The table lists Poisson's ratio, volume per atom, Young's modulus and bulk modulus for 12 crystals of space group Fm-3m that contain lithium, calculated at the PBE level with VASP 6.6.1.

| crystal | Poisson's ratio | volume per atom (Å³) | Young's modulus (GPa) | bulk modulus (GPa) |
|---|---|---|---|---|
| NaLi3 | 0.3543 | 24.423 | 10 | 12 |
| Cs2LiLaCl6 | 0.3123 | 31.855 | 20 | 18 |
| Li3Ag | 0.3645 | 16.742 | 21 | 26 |
| Li3Zn | 0.3334 | 16.425 | 24 | 24 |
| Li3In | 0.2564 | 18.479 | 36 | 25 |
| Li6CdCl8 | 0.2580 | 19.070 | 39 | 27 |
| Li6MnCl8 | 0.2506 | 18.532 | 41 | 28 |
| Li3Bi | 0.1995 | 18.925 | 52 | 29 |
| Li3Ge | 0.2135 | 15.189 | 57 | 33 |
| Li3As | 0.1757 | 14.402 | 76 | 39 |
| Li3P | 0.1713 | 13.044 | 88 | 45 |
| LiLaSn2O6 | 0.2774 | 13.406 | 205 | 153 |

Crystals with a larger volume per atom mostly have a lower bulk modulus. An exception is Li3Bi: its volume per atom is larger than that of Li3Zn (18.925 Å³ against 16.425 Å³), yet its bulk modulus is higher (29 GPa against 24 GPa). The mean volume per atom is 23.152 Å³ for the 3 crystals that contain chlorine and 16.782 Å³ for all others.